Estimated Vickers hardness and minimum optical phonon frequency of crystals that contain indium

Let us work through a set of 18 crystals that contain indium. Their estimated Vickers hardness and minimum optical phonon frequency were calculated with SevenNet at the SevenNet-l3i5 level and are listed below.

| crystal | estimated Vickers hardness (GPa) | min. optical phonon at Γ (cm⁻¹) |
|---|---|---|
| In2SbAs (P-4m2) | 2.4 | 39 |
| Ga4InSb5 (Cm) | 2.5 | 39 |
| GaIn3Sb2As2 (R3m) | 2.5 | 17 |
| Al3InSb3As (R3m) | 2.6 | 30 |
| In2SbP (R3m) | 2.9 | 45 |
| AlIn5Sb2As4 (Pmm2) | 2.9 | 34 |
| In5SbAs3P (R3m) | 3.1 | 27 |
| AlIn4SbAs4 (Cm) | 3.2 | 48 |
| Ga2InSbAs2 (P3m1) | 3.2 | 43 |
| Ga4InAs5 (Imm2) | 4.3 | 55 |
| Al2In3As3P2 (Cm) | 4.7 | 61 |
| AlGa4InP6 (P3m1) | 5.5 | 43 |
| Al3Ga2In2P7 (I-4m2) | 5.7 | 54 |
| AlIn5P6 (Cm) | 5.8 | 73 |
| GaIn3N4 (P-43m) | 8.5 | 117 |
| AlGa3In2N6 (P3m1) | 10.8 | 54 |
| Al2Ga3InN6 (Pm) | 12.8 | 99 |
| Al4GaInN6 (Cm) | 14.2 | 111 |

The minimum optical phonon frequency ranges from 17 cm⁻¹ for GaIn3Sb2As2 up to 117 cm⁻¹ for GaIn3N4. Now compare minimum optical phonon frequency with estimated Vickers hardness. On the whole, the crystals with a higher minimum optical phonon frequency are also the ones whose estimated Vickers hardness is higher. Compare In2SbAs and In5SbAs3P. In2SbAs has the higher minimum optical phonon frequency, 39 cm⁻¹ against 27 cm⁻¹. But its estimated Vickers hardness, 2.4 GPa, is lower than the 3.1 GPa of In5SbAs3P. The mean minimum optical phonon frequency is 95 cm⁻¹ for the 4 crystals that contain nitrogen and 43 cm⁻¹ for those that do not.

These calculations say nothing about whether each crystal can be made, and a few exist only on paper.